### Crystals that contain silicon: effective hole mass, mean nearest-neighbour distance, minimum direct gap and effective electron mass

Using VASP 6.6.1 with rev-vdW-DF2, effective hole mass, mean nearest-neighbour distance, minimum direct gap and effective electron mass were computed for 6 crystals that contain silicon, and these values make up the table below.

\begin{tabular}{lrrrrr}
\hline
crystal & structure & hole mass (mₑ) & mean nearest-neighbour distance (Å) & minimum direct gap (eV) & electron mass (mₑ) \\
\hline
SiS2 & CdI2 type & 0.5 & 2.318 & 1.9 & 0.370 \\
TiSi3C4 & P3m1 & 0.7 & 1.911 & 1.3 & 0.985 \\
Hf3Si3N8 & R-3m & 0.7 & 1.974 & 1.9 & 0.496 \\
Si3GeO8 & I-42m & 2.6 & 1.667 & 4.0 & 0.497 \\
MgSi2GeO6 & R3 & 1.3 & 1.819 & 3.4 & 1.176 \\
GeSiO3 & R-3 & 0.6 & 1.827 & 3.7 & 0.967 \\
\hline
\end{tabular}

Next, set effective hole mass against mean nearest-neighbour distance. On the whole, the crystals with a larger effective hole mass are those with a smaller mean nearest-neighbour distance. Compare Hf3Si3N8 with GeSiO3. With 0.7 mₑ against 0.6 mₑ, Hf3Si3N8 has the larger effective hole mass, and still its mean nearest-neighbour distance is larger: 1.974 Å against 1.827 Å. Of all entries, SiS2 shows the largest mean nearest-neighbour distance (2.318 Å), while Si3GeO8 shows the smallest (1.667 Å).